**Calculated minimum direct gap, electron affinity and ionisation energy for films that contain oxygen**

We start from a table of 7 films that contain oxygen. The columns give the minimum direct gap, electron affinity and ionisation energy, which were obtained from PBE+U calculations run in SIESTA. All crystal structures were first relaxed with PBEsol, and the calculations were then done on those structures.

| crystal | crystal structure | film | minimum direct gap (eV) | electron affinity (eV) | ionisation energy (eV) |
|---|---|---|---|---|---|
| Sr2ZrTiO6(100) | I4/m | 5.6 Å | 3.93 | 1.142 | 5.0 |
| Sr2HfTiO6(100) | I4/m | 8.4 Å | 3.27 | 2.622 | 5.9 |
| ZrTiO4(100) | C2/m | 5.1 Å | 2.71 | 2.933 | 5.5 |
| HfTiO4(110) | C2/m | 3.6 Å | 4.25 | 3.236 | 7.4 |
| LiCoO2(11-20) | P6_3mc | 5.6 Å | 0.76 | 4.303 | 4.9 |
| AlCoO3(11-20) | R-3 | 4.8 Å | 0.45 | 5.774 | 6.2 |
| TiGeO4(010) | Cmmm | 12.9 Å | 1.70 | 5.919 | 7.6 |

Of all the crystals listed, HfTiO4(110) has the largest minimum direct gap, 4.25 eV, while AlCoO3(11-20) has the smallest, 0.45 eV. In most rows, the minimum direct gap is smaller when the electron affinity is larger. This is a tendency rather than a strict rule. Compare HfTiO4(110) and Sr2HfTiO6(100). HfTiO4(110) has the larger electron affinity, 3.236 eV against 2.622 eV. But its minimum direct gap, 4.25 eV, is larger than the 3.27 eV of Sr2HfTiO6(100).